Below are electron affinity, minimum direct gap and ionisation energy for 12 films that contain zirconium. The values come from PBE calculations run in VASP 6.6.1. All crystals were relaxed with PBEsol first.

| crystal | crystal structure | film | electron affinity (eV) | minimum direct gap (eV) | ionisation energy (eV) |
|---|---|---|---|---|---|
| ZrGeO4(001) | I4_1/a | 7.9 Å | 3.5 | 3.970 | 7.48 |
| ZrHfO4(010) | Pc | 5.2 Å | 3.3 | 3.954 | 7.29 |
| ZrTiO4(100) | Pmn2_1 | 7.8 Å | 3.5 | 3.847 | 7.33 |
| ZrO2(100) | P2_1/c | 15.2 Å | 3.8 | 3.478 | 7.24 |
| ZrSi3O8(100) | Cmmm | 9.1 Å | 4.8 | 1.979 | 6.80 |
| ZrHfS4(010) | P2_1/m | 7.5 Å | 4.4 | 1.300 | 5.57 |
| ZrS2(001) | P2_1/c | 15.6 Å | 4.5 | 1.110 | 5.41 |
| Zr3Se2O4(001) | – | 8 Å, Se at the surface | 5.0 | 0.919 | 5.83 |
| ZrHfSe4(100) | I-4m2 | 7.9 Å | 5.0 | 0.754 | 5.40 |
| ZrGeTe4(110) | Cmc2_1 | 11.5 Å | 4.2 | 0.601 | 4.70 |
| ZrSiC2(10-10) | P6_3mc | 14.3 Å | 3.0 | 0.340 | 3.20 |
| Ca2ZrGeB2P2(100) | – | 8 Å, Zr at the surface | 3.0 | 0.286 | 3.24 |

ZrGeO4(001) has the largest minimum direct gap in the table, 3.970 eV. Ca2ZrGeB2P2(100) has the smallest, 0.286 eV. Sorting by minimum direct gap brings out a trend. A larger minimum direct gap generally means a higher ionisation energy. Against the trend, ZrHfO4(010) has a larger minimum direct gap than ZrTiO4(100), 3.954 eV against 3.847 eV, and an ionisation energy that is lower, 7.29 eV against 7.33 eV. Averaged over the 6 crystals that contain oxygen, the minimum direct gap comes to 3.025 eV. Over the others it comes to 0.732 eV.